# Crystals that contain zirconium compared by minimum direct gap, density and formation energy

Listed are 17 crystals that contain zirconium together with their minimum direct gap, density and formation energy. The values were calculated in VASP 6.6.1 with PBEsol.

| crystal | minimum direct gap (eV) | density (g/cm³) | formation energy (eV/atom) |
|---|---|---|---|
| ZrHf3O8 (R-3m) | 3.662 | 9.836 | -3.59 |
| ZrHf2TiO8 (R3m) | 2.041 | 8.409 | -3.41 |
| Zr3TiO8 (Pm-3m) | 1.675 | 5.960 | -3.34 |
| ZrSiO4 (Pmn2_1) | 2.507 | 4.944 | -2.99 |
| CaZrMoO6 (P312) | 2.875 | 4.492 | -2.81 |
| Zr2SiSnO8 (Amm2) | 1.792 | 5.847 | -2.70 |
| ZrGeO4 (I4_1/a) | 4.020 | 6.061 | -2.69 |
| ZrGeO4 (P4/nbm) | 3.641 | 6.144 | -2.66 |
| NaZr2BiO6 (P4mm) | 2.815 | 5.960 | -2.64 |
| ZrMnO3 (R3c) | 1.784 | 5.384 | -2.60 |
| ZrSi3Sn2O12 (P1) | 2.406 | 3.769 | -2.43 |
| ZrPbS2F2 (P4mm) | 1.836 | 6.612 | -2.03 |
| Ba2ZrHfN4 (P4mm) | 0.998 | 7.005 | -1.45 |
| ZrHf3Se8 (I-42m) | 0.693 | 7.535 | -1.06 |
| Zr3Sn3N8 (Imm2) | 1.005 | 6.567 | -0.74 |
| ZrGe5N8 (R-3m) | 0.833 | 6.307 | -0.27 |
| ZrC (zinc blende) | 0.482 | 5.328 | -0.23 |

Among the crystals listed, ZrGeO4 (I4_1/a) has the largest minimum direct gap, at 4.020 eV, and ZrC the smallest, at 0.482 eV. Crystals with a higher formation energy tend, on the whole, to have a smaller minimum direct gap.

An exception is NaZr2BiO6 compared with Zr3TiO8: its formation energy is higher, -2.64 eV/atom against -3.34 eV/atom, yet its minimum direct gap, 2.815 eV, is larger than the 1.675 eV of Zr3TiO8. For the subset of 11 crystals that contain oxygen, the average minimum direct gap amounts to 2.656 eV, whereas the other crystals give an average of 0.974 eV.